### Computed maximum zone-centre phonon frequency without LO shift and transverse speed of sound of crystals of four elements

Here we have 20 crystals of four elements, and the table gives their maximum zone-centre phonon frequency without LO shift and transverse speed of sound as we calculate them with SevenNet-0 in SevenNet 0.13.0.

| crystal | max. phonon at Γ, no LO shift (cm⁻¹) | transverse speed of sound (km/s) |
|---|---|---|
| FeNiAuPt (Pmmm) | 167 | 1.80 |
| Zn2GeSnAs4 (I-4) | 215 | 1.70 |
| FeCoNiPd (Pmmm) | 224 | 2.27 |
| VFeCoNi (Pmmm) | 232 | 2.30 |
| Ag2HgGeSe4 (I-42m) | 241 | 1.21 |
| NbMnAlCo (F-43m) | 281 | 2.81 |
| ZrTaSi2Ge2 (C2) | 285 | 2.54 |
| GaIn2As2P (P3m1) | 333 | 2.08 |
| Al2CoCuRu2 (P4/mmm) | 358 | 2.59 |
| Co2NiRuSi8 (R3m) | 368 | 1.61 |
| Al2Ga4As3P3 (P-4m2) | 374 | 2.80 |
| PrYO2F2 (R3m) | 440 | 3.08 |
| HfTiCO (P4/mmm) | 490 | 3.17 |
| Sr4IrRuO8 (C2/m) | 583 | 2.50 |
| Ba2ZrRuO6 (P4/mmm) | 621 | 3.36 |
| Hf2TiNbO8 (P1) | 645 | 3.10 |
| Ba2Sn3PbO9 (P4/mmm) | 682 | 3.24 |
| GaInCu2O4 (Imm2) | 712 | 2.42 |
| ZrHfGe2O8 (C222) | 838 | 2.95 |
| LaYAl2O6 (P-3m1) | 857 | 3.23 |

Of all these crystals, Ag2HgGeSe4 shows the lowest transverse speed of sound at 1.21 km/s, while Ba2ZrRuO6 reaches 3.36 km/s, the highest transverse speed of sound here. The table shows a clear tendency. Crystals whose maximum zone-centre phonon frequency without LO shift is higher mostly have a transverse speed of sound that is higher too.

One exception shows up with GaInCu2O4 and PrYO2F2: GaInCu2O4 has the higher maximum zone-centre phonon frequency without LO shift (712 cm⁻¹ against 440 cm⁻¹), and still its transverse speed of sound is lower, 2.42 km/s against 3.08 km/s. Group the 9 crystals that contain oxygen together, and their mean transverse speed of sound comes to 3.01 km/s. The rest come to 2.16 km/s.